## Computed bulk modulus and mean nearest-neighbour distance in crystals that contain hafnium

Shown below are 11 crystals that contain hafnium with their bulk modulus and mean nearest-neighbour distance. All values were calculated with PET-MAD-S 1.6 using UPET.

```
crystal       structure  bulk modulus (GPa)  mean nearest-neighbour distance (Å)
Ca4ZrHf3Te12        P-1                44.7                               2.9335
HfS            wurtzite               109.7                               2.4721
Hf2CuAuSi4        P-4m2               128.7                               2.6093
HfS             WC type               147.4                               2.6029
SrHfRu4Si4         C2/m               150.8                               2.4756
HfWO5              Pmma               199.6                               1.9155
ZrHf4C5            Immm               215.0                               2.3221
ZrHf4C4N           Imm2               219.5                               2.2905
ScHfN2             R-3m               221.0                               2.2495
ZrHf2C2N           P3m1               227.4                               2.2920
Hf3Mo3CN5          P2/m               251.3                               2.1555
```

The bulk modulus and the mean nearest-neighbour distance broadly move in opposite directions: where the bulk modulus is higher, the mean nearest-neighbour distance is mostly smaller. The trend does not hold everywhere. Compared with HfWO5, ZrHf2C2N has a higher bulk modulus (227.4 GPa against 199.6 GPa), but its mean nearest-neighbour distance is larger (2.2920 Å against 1.9155 Å). The largest mean nearest-neighbour distance in the table belongs to Ca4ZrHf3Te12 (2.9335 Å), the smallest to HfWO5 (1.9155 Å).